For 9 crystals that contain bromine, we calculated the density and volume per atom. The calculations used PBE and were carried out in VASP.

| crystal | density (g/cm³) | volume per atom (Å³) |
|---|---|---|
| CsAuIBr2 (Fmmm) | 5.1 | 39.8 |
| K2WBr5Cl (I4mm) | 4.0 | 32.0 |
| RbKSeBr6 (I-4m2) | 3.6 | 34.7 |
| PrBrO (P4/nmm) | 5.5 | 23.7 |
| CuBiBr4 (R-3m) | 5.5 | 29.9 |
| Cs6Br4O (R-3c) | 3.7 | 45.6 |
| Ag4Hg2BrCl5 (P3m1) | 4.7 | 32.1 |
| CuAg3Br2Cl2 (R-3m) | 5.8 | 22.0 |
| La2Te2BrCl (P2_1/c) | 6.0 | 29.7 |

- At the top of the volume per atom scale sits Cs6Br4O, with 45.6 Å³. At the bottom sits CuAg3Br2Cl2, with 22.0 Å³.
- Crystals with a larger volume per atom tend to have a lower density.
- Compare CsAuIBr2 with K2WBr5Cl. The volume per atom is 39.8 Å³ for CsAuIBr2 and 32.0 Å³ for K2WBr5Cl. The density is 5.1 g/cm³ for CsAuIBr2 and 4.0 g/cm³ for K2WBr5Cl. So CsAuIBr2 has the larger volume per atom but the higher density.
- At first sight, CsAuIBr2 should be the lighter material, since its atoms have more space. It is denser all the same. Its atoms are simply heavier, at 123.3 u on average compared with 77.4 u for K2WBr5Cl. That difference in mass is the whole story.